# Calculated mean nearest-neighbour distance and surface energy of films that contain silicon

For 16 films that contain silicon, the mean nearest-neighbour distance and surface energy were calculated with PET-OMat-S, using UPET. The results are given in the following table.

```
crystal,crystal structure,film,mean nearest-neighbour distance (Å),surface energy (J/m²)
CoSi2(110),fluorite,7.5 Å,2.305,1.62
Si3C(100),Fmm2,10.2 Å,1.887,1.16
TiTaSi2(010),Pmc2_1,14.9 Å,2.484,2.45
NbSi2(001),I4/mmm,8.2 Å,2.570,1.79
HfVSi4(010),Amm2,5.4 Å,2.494,1.79
ZrFe2Si2(100),I4/mmm,3.8 Å,2.370,2.21
YRh2Si2(100),I4/mmm,6.0 Å,2.502,1.83
SiC3(11-20),R3m,4.2 Å,1.558,1.86
CoNiSi2As2(11-20),R3m,6.1 Å,2.360,0.78
LaMgSi(110),I4_1md,7.7 Å,2.757,0.87
Si2GeC(100),Pmn2_1,6.8 Å,1.989,1.10
CaSi2(11-20),R-3m,9.7 Å,2.551,0.91
PdIrSi2(100),Pmn2_1,5.2 Å,2.373,1.67
W3Si4Ge2(100),Fmm2,6.9 Å,2.580,1.83
CeIr2Si2(100),I4/mmm,6.1 Å,2.533,1.78
SiC(11-20),P-6m2,7.7 Å,1.702,2.08
```

Of the crystals in the table, LaMgSi(110) had the largest mean nearest-neighbour distance, at 2.757 Å, and SiC3(11-20) the smallest, at 1.558 Å. The surface energy did not follow the mean nearest-neighbour distance in any recognizable way among these crystals. For ZrFe2Si2(100) and CoNiSi2As2(11-20), the mean nearest-neighbour distance nearly coincided (2.370 Å against 2.360 Å), but the surface energy did not (2.21 J/m² against 0.78 J/m²).